Below are 7 crystals of four elements. We calculated their minimum optical phonon frequency, maximum zone-centre phonon frequency without LO shift and density with MACE-MPA-0, using MACE.

```
crystal,min. optical phonon at Γ (cm⁻¹),"max. phonon at Γ, no LO shift (cm⁻¹)",density (g/cm³)
Mg4SiGeO8 (P3m1),131.52,894,3.48
Li4VSbO6 (C2),127.70,584,4.23
AlGa2BN4 (P3m1),99.56,1028,4.86
In6SbAs4P (R3),45.06,291,5.26
LuSc6AlN8 (Pmm2),-166.57,646,5.31
Ge4PbTe2Se3 (I4mm),-85.28,199,6.08
La2ScRuO6 (Fm-3m),-234.80,768,6.63
```

Mg4SiGeO8 has the lowest density of all entries. La2ScRuO6 has the highest density. Crystals with a higher density tend to have a lower minimum optical phonon frequency. Compare Ge4PbTe2Se3 (density 6.08 g/cm³, minimum optical phonon frequency −85.28 cm⁻¹) with LuSc6AlN8 (density 5.31 g/cm³, minimum optical phonon frequency −166.57 cm⁻¹). Ge4PbTe2Se3 has the higher density, yet the higher minimum optical phonon frequency. In this table, imaginary phonon frequencies are listed as negative numbers. A single such frequency is enough to show that the structure is not stable in this form.